## Crystals that contain germanium: density of states near the Fermi level, volume per atom, density and formation energy

This table covers density of states near the Fermi level, volume per atom, density and formation energy for 16 crystals that contain germanium. The numbers come from calculations. They were run in the unnamed code with HSE06.

```
crystal,structure,DOS within 0.2 eV of the Fermi level (states/eV per atom),volume per atom (Å³),density (g/cm³),formation energy (eV/atom)
MnNi4Ge3,Im-3m,0.243,12.31,8.56,-0.2304
TiNi4Ge3,Im-3m,0.501,12.45,8.35,-0.2749
Ni2Ru2SiGe,P4mm,0.174,12.63,9.21,-0.4212
TiVSi2Ge2,F222,0.236,13.98,5.94,-0.3951
TiNbSi2Ge2,F222,0.216,14.98,6.32,-0.4966
Mo3Ge,P6_3/mmc,0.416,15.07,9.93,0.0212
TaRuGe,P-6m2,0.358,15.13,12.98,-0.4891
Ti2NbGe6,C222,0.271,15.71,7.33,-0.4290
Ti2W2SiGe,P4mm,0.521,15.72,9.93,-0.3713
ZrPtGe2,P4/nmm,0.409,17.21,10.41,-0.7273
TiGe,NiAs type,0.288,17.70,5.65,-0.4945
SrAuGe3,I4mm,0.189,21.68,7.70,-0.3876
CuGeAsSe,R3m,0.032,21.93,5.49,-0.2300
LaAlGe,P-6m2,0.143,23.43,5.64,-0.8193
Ge3Pb2C,P3m1,0.129,24.20,7.37,0.6359
GeSnAs2,I-42d,0.095,25.24,5.61,0.1681
```

The density and the density of states near the Fermi level tend to rise together. A higher density usually comes with a higher density of states near the Fermi level. Some crystals may not follow. Ni2Ru2SiGe and TiGe break this trend. Ni2Ru2SiGe has the higher density of the two, 9.21 g/cm³ against 5.65 g/cm³. Yet its density of states near the Fermi level is lower: 0.174 states/eV per atom against 0.288 states/eV per atom. The top value of the density of states near the Fermi level belongs to Ti2W2SiGe: 0.521 states/eV per atom. The bottom value belongs to CuGeAsSe: 0.032 states/eV per atom.